### Computed change in volume per atom, distance to the site's neighbours and maximum gap near the Fermi level for a set of point defects in crystals that contain arsenic

The table lists the change in volume per atom, distance to the site's neighbours and maximum gap near the Fermi level of 7 point defects in crystals that contain arsenic. We calculate all values with r2SCAN in the unnamed plane-wave code.

| crystal | crystal structure | defect | change in volume (%) | mean distance to neighbours (Å) | max. gap near the Fermi level (eV) |
|---|---|---|---|---|---|
| AlIn5As6 | Cm | Mg-doped, cell of 48 atoms | -0.338 | 2.581 | 0.5 |
| Ga2In5As5P2 | R3m | Cd-doped, cell of 56 atoms | -0.098 | 2.571 | 0.3 |
| Al3Sb2As | P3m1 | 12.5% Te | 1.419 | 2.768 | 0.6 |
| In5As2P3 | Cm | 25% Si | -0.305 | 2.584 | 0.5 |
| Al3Ga3SbAs5 | P3m1 | 8.33% Si | 0.233 | 2.517 | 0.6 |
| Al7GaAs8 | P-4m2 | Pb-doped, cell of 32 atoms | 2.701 | 2.761 | 1.0 |
| AlGa4InAs6 | Cm | Sn-doped, cell of 36 atoms | 1.515 | 2.609 | 0.6 |

The maximum gap near the Fermi level and the change in volume per atom follow a common trend: where the maximum gap near the Fermi level is larger, the change in volume per atom is usually larger too. Mg-doped AlIn5As6 and Cd-doped Ga2In5As5P2 illustrate a departure: the maximum gap near the Fermi level is 0.5 eV for Mg-doped AlIn5As6 and 0.3 eV for Cd-doped Ga2In5As5P2, but the change in volume per atom of Mg-doped AlIn5As6 (-0.338 %) is smaller than that of Cd-doped Ga2In5As5P2 (-0.098 %).

Pb-doped Al7GaAs8 has the largest change in volume per atom in the table (2.701 %), and Mg-doped AlIn5As6 has the smallest change in volume per atom (-0.338 %). The 4 crystals that contain indium have a mean change in volume per atom of 0.193 %, and the remaining ones a mean change in volume per atom of 1.451 %.